For 8 tungsten vacancies, the outward shift of the neighbours and defect formation energy were calculated with MACE-MPA-0 using MACE. The results are collected in the following table.

```
crystal   crystal structure                                                              defect  mean outward shift of neighbours (Å)  defect formation energy (eV)
WSiGe                  I4mm                                         W vacancy, cell of 26 atoms                                  0.00                          1.89
W3Mo5                  C2/m                  W vacancy (next to 5 Mo and 3 W), cell of 31 atoms                                 −0.01                          3.22
TiWCS                 P-6m2                                         W vacancy, cell of 31 atoms                                 −0.02                          1.23
W3MoB8                 P3m1                           W vacancy (site 2 of 3), cell of 47 atoms                                 −0.04                          2.68
Ti2WSi6                C222                                         W vacancy, cell of 35 atoms                                 −0.06                          3.42
V3Al2WC2               P3m1                                         W vacancy, cell of 31 atoms                                 −0.06                          2.83
WSe2                      –                                  W vacancy, sheet, cell of 35 atoms                                 −0.07                          2.77
TiWAs2                 Imm2  W vacancy, +1% biaxial strain in the (010) plane, cell of 35 atoms                                 −0.09                          0.31
```

Within this set, the defect formation energy shows no evident dependence on the outward shift of the neighbours. The defect formation energy ranges from 0.31 eV for the W vacancy in TiWAs2 to 3.42 eV for the W vacancy in Ti2WSi6.

The defect energies are given for neutral defects, with atoms exchanged with the pure elements.